Each row gives the ionisation energy, minimum direct gap and surface energy of one of 16 films with (11-20) faces that contain phosphorus, as calculated with r2SCAN in VASP.

```json
[
  {"crystal": "AlGa4P5(11-20)", "crystal structure": "R3m", "film": "3.8 Å", "ionisation energy (eV)": 5.927, "minimum direct gap (eV)": 2.47, "surface energy (J/m²)": 0.7},
  {"crystal": "Al2GaAs2P(11-20)", "crystal structure": "P3m1", "film": "4.0 Å", "ionisation energy (eV)": 5.896, "minimum direct gap (eV)": 2.43, "surface energy (J/m²)": 0.7},
  {"crystal": "AlInP2(11-20)", "crystal structure": "R3m", "film": "9.9 Å", "ionisation energy (eV)": 5.649, "minimum direct gap (eV)": 1.64, "surface energy (J/m²)": 0.8},
  {"crystal": "In5P3N2(11-20)", "crystal structure": "R3m", "film": "3.9 Å", "ionisation energy (eV)": 5.599, "minimum direct gap (eV)": 1.87, "surface energy (J/m²)": 0.5},
  {"crystal": "AlGaPN(11-20)", "crystal structure": "P3m1", "film": "5.2 Å", "ionisation energy (eV)": 5.560, "minimum direct gap (eV)": 1.69, "surface energy (J/m²)": 0.8},
  {"crystal": "GaIn4P5(11-20)", "crystal structure": "R3m", "film": "8.2 Å", "ionisation energy (eV)": 5.496, "minimum direct gap (eV)": 1.73, "surface energy (J/m²)": 0.7},
  {"crystal": "AlGeP(11-20)", "crystal structure": "P3m1", "film": "3.9 Å", "ionisation energy (eV)": 5.458, "minimum direct gap (eV)": 1.35, "surface energy (J/m²)": 0.9},
  {"crystal": "Ga2AsP(11-20)", "crystal structure": "R3m", "film": "5.9 Å", "ionisation energy (eV)": 5.442, "minimum direct gap (eV)": 0.81, "surface energy (J/m²)": 0.8},
  {"crystal": "Ga2PN(11-20)", "crystal structure": "R3m", "film": "5.3 Å", "ionisation energy (eV)": 5.386, "minimum direct gap (eV)": 1.09, "surface energy (J/m²)": 0.8},
  {"crystal": "In2AsP(11-20)", "crystal structure": "R3m", "film": "8.5 Å", "ionisation energy (eV)": 5.301, "minimum direct gap (eV)": 1.38, "surface energy (J/m²)": 0.6},
  {"crystal": "Al4SbAs2P(11-20)", "crystal structure": "P3m1", "film": "10.2 Å", "ionisation energy (eV)": 5.208, "minimum direct gap (eV)": 1.54, "surface energy (J/m²)": 0.7},
  {"crystal": "In3P2N(11-20)", "crystal structure": "P3m1", "film": "5.9 Å", "ionisation energy (eV)": 5.193, "minimum direct gap (eV)": 0.95, "surface energy (J/m²)": 0.7},
  {"crystal": "InB3Sb2P2(11-20)", "crystal structure": "R3m", "film": "3.7 Å", "ionisation energy (eV)": 5.171, "minimum direct gap (eV)": 1.48, "surface energy (J/m²)": 0.5},
  {"crystal": "Al2SbP(11-20)", "crystal structure": "R3m", "film": "12.4 Å", "ionisation energy (eV)": 5.096, "minimum direct gap (eV)": 1.37, "surface energy (J/m²)": 0.6},
  {"crystal": "NaSnP(11-20)", "crystal structure": "P6_3mc", "film": "5.9 Å", "ionisation energy (eV)": 4.321, "minimum direct gap (eV)": 1.29, "surface energy (J/m²)": 0.6},
  {"crystal": "CaCuP(11-20)", "crystal structure": "P6_3/mmc", "film": "6.0 Å", "ionisation energy (eV)": 4.203, "minimum direct gap (eV)": 0.78, "surface energy (J/m²)": 1.3}
]
```

Ionisation energy and minimum direct gap tend to rise together in this table. The tendency fails for Ga2AsP(11-20) and InB3Sb2P2(11-20). Although Ga2AsP(11-20) has the higher ionisation energy (5.442 eV against 5.171 eV), its minimum direct gap is smaller (0.81 eV against 1.48 eV). The largest minimum direct gap in the table belongs to AlGa4P5(11-20) (2.47 eV), the smallest to CaCuP(11-20) (0.78 eV). GaIn4P5(11-20) (ionisation energy 5.496 eV) and Ga2AsP(11-20) (ionisation energy 5.442 eV) are close in ionisation energy but differ clearly in minimum direct gap, 1.73 eV against 0.81 eV. For the 7 crystals that contain aluminium, the mean minimum direct gap is 1.78 eV, against 1.26 eV for the others.